Band gaps for a set of crystals that contain zinc

Below are 8 crystals that contain zinc. Their band gaps come from PBEsol calculations run in VASP. The mean atomic mass is read off the formula, so it does not depend on the calculations.

```
crystal	mean atomic mass (u)	band gap (eV)
MgZn3O4 (Cmc2_1)	35.56	1.25
ZnCl2 (R-3m)	45.43	4.16
ZnS (R3m)	48.72	2.14
Zn4Si4As7F (P1)	57.33	0.00
ZnAg2SnS4 (I-4)	66.01	0.39
ZnSe (I-4m2)	72.18	1.19
Zn7CdSe8 (F-43m)	75.11	1.07
ZnCd2Te3 (Cmmm)	112.17	0.00
```

As a tendency, the crystals with the larger band gaps are those with the lower mean atomic masses, with some exceptions. Compare Zn7CdSe8 and Zn4Si4As7F: the band gap is 1.07 eV for Zn7CdSe8 and 0.00 eV for Zn4Si4As7F, while the mean atomic mass is 75.11 u and 57.33 u. So here the larger band gap goes with the higher mean atomic mass.

Band gaps calculated with PBEsol are usually smaller than measured ones.